**Tabulated minimum direct gaps of crystals of three elements**

Listed below are 10 crystals of three elements together with their minimum direct gaps. These values were obtained from LDA calculations in CP2K. Structural relaxation was carried out in advance with PBEsol, not with the method used for the values reported here. It should be kept in mind that the mean atomic mass follows from the composition and was not calculated.

| crystal | structure | mean atomic mass (u) | minimum direct gap (eV) |
|---|---|---|---|
| Pb7Te2S5 | C2/m | 133.3 | 0.2 |
| AgHF2 | R-3m | 36.7 | 1.1 |
| InAlN2 | Pmn2_1 | 42.5 | 1.1 |
| ScAlN2 | P-3m1 | 25.0 | 1.3 |
| MgZnO2 | Pmn2_1 | 30.4 | 1.7 |
| CsBrF | I4/mmm | 77.3 | 2.5 |
| PbZrO3 | Amm2 | 69.3 | 2.7 |
| MgTi2O5 | Cmcm | 25.0 | 2.8 |
| KTlCl2 | P-3m1 | 78.6 | 3.4 |
| K2SnF6 | P-3m1 | 34.5 | 5.0 |

The values of mean atomic mass do not follow those of minimum direct gap in any recognizable pattern here. Of the crystals in the table, K2SnF6 has the largest minimum direct gap, at 5.0 eV, and Pb7Te2S5 has the smallest, at 0.2 eV.